Results for crystals of two elements: transverse speed of sound, longitudinal speed of sound and elastic constant C12

We calculated transverse speed of sound, longitudinal speed of sound and elastic constant C12 for 19 crystals of two elements. The runs used MACE-MPA-0 in MACE. Results are in the table.

```
crystal    structure  transverse speed of sound (km/s)  longitudinal speed of sound (km/s)  C12 (GPa)
AlN      zinc blende                             6.043                              10.661      160.4
CoSi2       fluorite                             3.852                               7.693      169.9
V2O3            R-3c                             3.631                               7.626      167.8
Ni2O3           R-3c                             3.416                               7.141      190.9
ZrIr3     Cu3Au type                             3.065                               5.306      197.5
LaAl6         P4/nbm                             2.601                               5.545       35.2
CoCu3           R-3m                             2.491                               4.897      108.3
BaS        rock salt                             2.478                               4.335       21.4
CuRu          P4/mmm                             2.396                               5.199      207.3
LuGa3     Cu3Au type                             2.269                               3.901       47.5
MnW3           Pm-3n                             2.158                               3.681       48.5
ScBi       rock salt                             2.101                               3.695       24.5
In2Ni         I4/mcm                             2.032                               3.744       66.0
SiSe2         P3_221                             1.966                               3.372       16.4
SnSe       rock salt                             1.831                               3.534       16.9
SmGd       NiAs type                             1.763                               3.048       29.1
ZrS2           I-42d                             1.690                               2.929        1.5
GeSe             R3m                             1.671                               3.053       24.9
NaSn3     Cu3Au type                             1.512                               3.185       35.0
```

- In most cases, a higher elastic constant C12 goes with a higher longitudinal speed of sound.
- Compare CuRu and AlN. Elastic constant C12: 207.3 GPa and 160.4 GPa. Longitudinal speed of sound: 5.199 km/s and 10.661 km/s. So CuRu has the higher elastic constant C12 but the lower longitudinal speed of sound.
- The 3 crystals that contain selenium have a mean elastic constant C12 of 19.4 GPa. The others average 94.4 GPa.